## Point defects in crystals that contain sulfur: computed change in volume per atom and gap between filled and empty levels

Listed are 8 point defects in crystals that contain sulfur with their change in volume per atom and gap between filled and empty levels, all calculated with HSE06+D3 as implemented in VASP 6.6.1.

```
crystal,crystal structure,defect,change in volume (%),gap between filled and empty levels (eV)
P2S7,P-1,"Sb-doped, cell of 36 atoms",1.73,1.7
SiS2,CdI2 type,5.56% Se,1.01,2.1
Sb2S3,Pnma,"Se-doped, cell of 40 atoms",0.77,1.8
GaS,R-3m,7.14% Al,-0.14,2.6
SnS2,P6_3mc,12.5% Se,-0.90,1.8
Bi2Te2S,R-3m,"Si-doped, cell of 35 atoms",-1.10,0.5
Sb2AsS2,C2/m,"Mn-doped, cell of 30 atoms",-1.69,0.4
HgS,P3_221,8.33% Cd,-2.69,2.3
```

Sorting by gap between filled and empty levels does not bring the changes in volume per atom into any clear order. The changes in volume per atom span -2.69 % (HgS with 8.33% Cd) to 1.73 % (Sb-doped P2S7).